Computed Poisson's ratio and bulk modulus for crystals that contain magnesium

We ran PET-MAD-S 1.6 calculations in UPET for 16 crystals that contain magnesium. The table shows the resulting Poisson's ratio and bulk modulus.

| crystal | structure | Poisson's ratio | bulk modulus (GPa) |
|---|---|---|---|
| BaSrMg2 | Cm | 0.28 | 17.2 |
| Mg2Cd4Te5Se | Pmm2 | 0.36 | 38.3 |
| Mg4H7F | Amm2 | 0.27 | 57.6 |
| Mg2CdAg3 | P-3m1 | 0.33 | 69.2 |
| Mg4Si3GeN8 | P1 | 0.24 | 168.3 |
| Mg4Te3S | P-4m2 | 0.34 | 39.3 |
| MgZn2SeS2 | P3m1 | 0.31 | 64.1 |
| MgCdHg2Te4 | Pmm2 | 0.37 | 38.5 |
| Mg4CdSe2S3 | R3m | 0.35 | 53.7 |
| LaMg2 | cubic Laves | 0.25 | 32.2 |
| Mg2SiGeN4 | Pc | 0.25 | 166.6 |
| Mg3CdTe4 | P-43m | 0.35 | 35.8 |
| Mg4CdSe5 | R3m | 0.34 | 47.7 |
| La4MgIn3Ag8 | Pm-3m | 0.44 | 63.0 |
| Na2Mg2SbAs | Pccm | 0.26 | 30.1 |
| MgSiAs2 | Pna2_1 | 0.28 | 60.7 |

Mg4Si3GeN8 has the highest bulk modulus, at 168.3 GPa. BaSrMg2 has the lowest bulk modulus, at 17.2 GPa. The Poisson's ratio and the bulk modulus show no clear relation in this table.